Electron affinity, ionisation energy and minimum direct gap in a set of films that contain cadmium

The following table gives calculated values for the electron affinity, ionisation energy and minimum direct gap of 12 films that contain cadmium. All values come from revPBE calculations performed in GPAW 26.7.0. All calculations start from geometries that had been relaxed with PBEsol.

| crystal | crystal structure | film | electron affinity (eV) | ionisation energy (eV) | minimum direct gap (eV) |
|---|---|---|---|---|---|
| CdGeAs2(110) | – | 8 Å, As at the surface | 4.25 | 4.860 | 0.85 |
| Cd2As3I(001) | C2/c | 7.8 Å | 4.23 | 4.617 | 0.47 |
| Mg2Cd3O5(001) | – | 12 Å, Mg at the surface | 4.20 | 4.821 | 1.48 |
| Na2CdSnSe4(010) | C2/m | 9.9 Å | 4.19 | 4.725 | 0.56 |
| CdSiP2(11-20) | R3m | 3.9 Å | 4.11 | 5.499 | 1.42 |
| Cd2Ge2BiAs3(110) | – | 8 Å, Bi at the surface | 3.92 | 4.293 | 0.68 |
| MgCd2AsP(11-20) | P3m1 | 4.2 Å | 3.76 | 4.776 | 1.02 |
| CdZnS2(11-20) | P3m1 | 5.9 Å | 3.64 | 6.071 | 2.43 |
| ZnCdTeSe(11-20) | P3m1 | 8.5 Å | 3.60 | 5.344 | 1.75 |
| CdPbSeS(11-20) | R3m | 8.1 Å | 3.43 | 4.753 | 1.71 |
| MgZnCdTe3(10-10) | P6_3mc | 7.7 Å | 3.43 | 5.264 | 1.84 |
| MgZn2CdS4(11-20) | P3m1 | 5.9 Å | 3.35 | 6.040 | 2.70 |

A higher ionisation energy is usually accompanied by a larger minimum direct gap in this table. An exception is CdGeAs2(110) compared with CdPbSeS(11-20). Its ionisation energy is higher: 4.860 eV versus 4.753 eV. Its minimum direct gap is smaller: 0.85 eV versus 1.71 eV. Those 4 crystals in the table that contain zinc average 5.680 eV in ionisation energy, while the others average 4.793 eV.